Table of band gaps for crystals of space group P3m1

For 8 crystals of space group P3m1, we calculated the band gaps with rSCAN, using GPAW, and collect the results in the following table. Before these calculations, the structures were relaxed with a different method, PBEsol. No calculation is needed for the mean atomic mass, which follows from the formula.

```
crystal   band gap (eV)  mean atomic mass (u)
LiAgB2H8          3.881                  12.0
NaAgB2H8          3.772                  13.4
KAgB2H8           3.492                  14.7
Zn6SeS5           2.232                  52.6
Zn3Te2S           0.854                  80.6
Cd2PCl            0.000                  72.8
In2SbAs           0.000                 106.6
GeSn2C            0.000                  80.5
```

The series LiAgB2H8 3.881 eV, NaAgB2H8 3.772 eV, KAgB2H8 3.492 eV differs in a single element, taken from successive rows of one group, and the band gap drops steadily along it. Looking down the table, one sees that the band gap mostly runs opposite to the mean atomic mass: crystals with a higher mean atomic mass usually have a smaller band gap. Zn3Te2S is an exception to this trend: its mean atomic mass is higher than that of Cd2PCl (80.6 u against 72.8 u), yet its band gap is larger (0.854 eV against 0.000 eV). If the table is split into the 3 crystals that contain silver and the others, the mean band gap is 3.715 eV for the first group and 0.617 eV for the second.